### Maximum shift of a host atom and density of states near the Fermi level in carbon interstitials

For 19 carbon interstitials, the maximum shift of a host atom and density of states near the Fermi level were calculated with PBEsol using VASP, and the results are collected in the following table.

\begin{tabular}{lrrrr}
\hline
crystal & crystal structure & defect & max. shift of a host atom (Å) & DOS within 0.4 eV of the Fermi level (states/eV per atom) \\
\hline
WMoN2 & P3m1 & C interstitial, cell of 37 atoms & 1.2 & 0.496 \\
PtSnTe4 & P2/m & C interstitial, cell of 25 atoms & 1.1 & 0.424 \\
Sr2TiNbO6 & P4/mmm & C interstitial, cell of 31 atoms & 0.8 & 0.155 \\
ZrN & NiAs type & C interstitial, cell of 37 atoms & 0.7 & 0.272 \\
Si3C & P-4m2 & C interstitial, cell of 33 atoms & 0.7 & 0.167 \\
ZrNbN2 & Pmma & C interstitial, cell of 33 atoms & 0.7 & 0.361 \\
Hf5C4N & R-3m & C interstitial, cell of 31 atoms & 0.6 & 0.205 \\
TaWMoN3 & P3m1 & C interstitial, cell of 25 atoms & 0.5 & 0.355 \\
Na2Au & I4/mcm & C interstitial, cell of 25 atoms & 0.4 & 0.326 \\
YCdPt & I4mm & C interstitial, cell of 28 atoms & 0.3 & 0.343 \\
HfTiNbC3 & P3m1 & C interstitial, cell of 25 atoms & 0.3 & 0.281 \\
HfC & rock salt & C interstitial, cell of 33 atoms & 0.3 & 0.158 \\
WSi2 & Immm & C interstitial, −0.5\% biaxial strain in the (100) plane, cell of 28 atoms & 0.2 & 0.160 \\
Al4CuRu & P4/mmm & C interstitial, cell of 25 atoms & 0.2 & 0.337 \\
TaNbN & P3m1 & C interstitial, cell of 28 atoms & 0.2 & 0.449 \\
MgAg & R-3m & C interstitial, cell of 33 atoms & 0.2 & 0.303 \\
Ti5Ge3 & P6\_3/mcm & C interstitial, cell of 33 atoms & 0.1 & 0.702 \\
TaIr3 & Cu3Au type & C interstitial, cell of 33 atoms & 0.1 & 0.388 \\
Mg & fcc & C interstitial, cell of 28 atoms & 0.0 & 0.419 \\
\hline
\end{tabular}

The density of states near the Fermi level ranges from 0.155 states/eV per atom for the C interstitial in Sr2TiNbO6 to 0.702 states/eV per atom for the C interstitial in Ti5Ge3. No clear connection between the maximum shift of a host atom and the density of states near the Fermi level can be seen among these crystals. Averaged over the 4 crystals that contain carbon, the density of states near the Fermi level is 0.203 states/eV per atom. For the remaining crystals the mean is 0.366 states/eV per atom.